Here we look at 9 crystals that contain titanium. Their density and mean nearest-neighbour distance were calculated with PET-OMat-S, using UPET 0.3.1, and are collected in the table. The mean atomic mass is taken from the formula, not computed in the calculations.

| crystal | density (g/cm³) | mean nearest-neighbour distance (Å) | mean atomic mass (u) |
|---|---|---|---|
| Ti2SiO6 (C2) | 2.2 | 1.72 | 24.4 |
| Zr4Ti2NbMoSi8 (Cm) | 5.6 | 2.54 | 54.6 |
| Ti4In2BO (P-3m1) | 5.9 | 2.37 | 56.0 |
| Ti2CuAg (P4mm) | 7.0 | 2.70 | 66.8 |
| Ti2Sb (I4/mmm) | 6.3 | 2.79 | 72.5 |
| Ti8Mn4BeOs3 (Pm-3m) | 8.8 | 2.62 | 73.9 |
| ZrTiCo2Sb2 (P-4m2) | 7.7 | 2.59 | 83.4 |
| Ti2TaNbW4 (P2/m) | 13.8 | 2.75 | 138.1 |
| TiPt4Mo (F-43m) | 15.4 | 2.75 | 154.0 |

Looking down the density column, the largest value belongs to TiPt4Mo (15.4 g/cm³) and the smallest to Ti2SiO6 (2.2 g/cm³). On the whole, a higher density goes with a higher mean atomic mass in this table. Not every pair follows this. Although Ti2CuAg has a higher density than Ti2Sb (7.0 g/cm³ against 6.3 g/cm³), its mean atomic mass is lower (66.8 u against 72.5 u). Why is Ti2Sb less dense than Ti2CuAg when its atoms are heavier? Its atoms take up more room, 19.06 Å³ against 15.75 Å³ per atom, and that accounts for the difference.